## Crystals of space group P3m1: calculated maximum atomic spin moments

The table below lists the maximum atomic spin moments of 11 crystals of space group P3m1, calculated with LDA in SIESTA 5.4.2. Unlike the other columns, the mean atomic mass requires no calculation, as it is fixed by the formula.

\begin{tabular}{lrr}
\hline
crystal & max. spin moment of an atom (μB) & mean atomic mass (u) \\
\hline
TiSnSeS3 & 0.00 & 57 \\
ReWSeS3 & 0.00 & 91 \\
VW3SeS7 & 0.00 & 75 \\
Co5Ni2Si2Ge2 & 0.00 & 56 \\
CdCuO2 & 0.00 & 52 \\
VPt3Se7S & 1.48 & 102 \\
Co5CuAg2 & 1.56 & 72 \\
Co5Ni2Cu & 1.57 & 59 \\
V4Ge3Sn2C3 & 1.59 & 58 \\
CaMn2AsP & 1.79 & 51 \\
CoNiPd2 & 1.82 & 83 \\
\hline
\end{tabular}

- Although the mean atomic mass of TiSnSeS3 (57 u) is close to that of V4Ge3Sn2C3 (58 u), their maximum atomic spin moment differs markedly: 0.00 μB against 1.59 μB.
- Sorting by mean atomic mass does not bring the maximum atomic spin moment into any recognisable order.
- The 4 crystals that contain selenium have a mean maximum atomic spin moment of 0.37 μB, compared with 1.19 μB for the rest.

These results say nothing about whether every crystal listed can actually be made. Some are known only as calculated structures.